**Computed band gap, density, formation energy and volume per atom across crystals that contain tellurium**

Here we look at 8 crystals that contain tellurium. Their band gap, density, formation energy and volume per atom were calculated in VASP with MS1, and the table below shows the results.

```
crystal         structure  band gap (eV)  density (g/cm³)  formation energy (eV/atom)  volume per atom (Å³)
CdAu2SiTe4          I-42m          0.000            7.172                       -0.14                  30.2
CdCu2SiTe4          I-42m          0.697            5.850                       -0.16                  27.6
InAuTe2             I-42d          0.000            7.195                       -0.27                  32.7
AlAuTe2             I-42d          0.520            6.746                       -0.36                  29.5
Li2CdSiTe4          I-42m          1.717            4.514                       -0.56                  30.6
Zn2Be3CdTe3Se3       P31m          1.786            5.215                       -0.57                  23.6
SrAg2Te2            P-3m1          1.098            6.374                       -0.78                  29.1
Al2TeS2            I4_1md          3.203            3.105                       -0.98                  26.3
```

As for the volume per atom, the two ends of the range are marked by InAuTe2 with 32.7 Å³ and by Zn2Be3CdTe3Se3 with 23.6 Å³. Crystals with a larger band gap tend to have a smaller volume per atom. You can see an exception in Li2CdSiTe4 and CdCu2SiTe4: Li2CdSiTe4 has the larger band gap of the two, 1.717 eV compared with 0.697 eV, and still its volume per atom (30.6 Å³) is larger than that of CdCu2SiTe4 (27.6 Å³).